A table of longitudinal speed of sound, Poisson's ratio and shear modulus for crystals that contain calcium

For 9 crystals that contain calcium, the table gives the longitudinal speed of sound, Poisson's ratio and shear modulus. These are calculated values, obtained with MACE-MPA-0 in MACE.

```
crystal      structure  longitudinal speed of sound (km/s)  Poisson's ratio  shear modulus (GPa)
CaLa2MnO6          R-3                                5.55            0.356                   40
CaMgSiCO6           R3                                6.56            0.322                   31
CaZrSeO2        P4/mmm                                6.21            0.288                   48
SrCaSn2O6        Fm-3m                                6.79            0.257                   85
Ca3GeSe4          Pmmm                                4.76            0.239                   32
CaMnPBr         P4/mmm                                4.89            0.237                   30
Ca6SiCO2         Fm-3m                                6.77            0.231                   41
Ca4AsPO         P4/mmm                                6.07            0.228                   38
Ba2Ca2BiSbS       I4mm                                3.46            0.224                   20
```

If you sort the crystals by longitudinal speed of sound, the shear modulus mostly increases along with it, though a few crystals break the pattern. Compare CaMgSiCO6 and CaLa2MnO6. The longitudinal speed of sound is higher for CaMgSiCO6 (6.56 km/s against 5.55 km/s), but the shear modulus of CaMgSiCO6 is lower (31 GPa against 40 GPa), contrary to the trend. Crystals that contain oxygen, 6 in this table, average 47 GPa in shear modulus, while the others average 27 GPa.

One caution: calculations of this type do not show which of these crystals can be made, and some of them exist only on paper.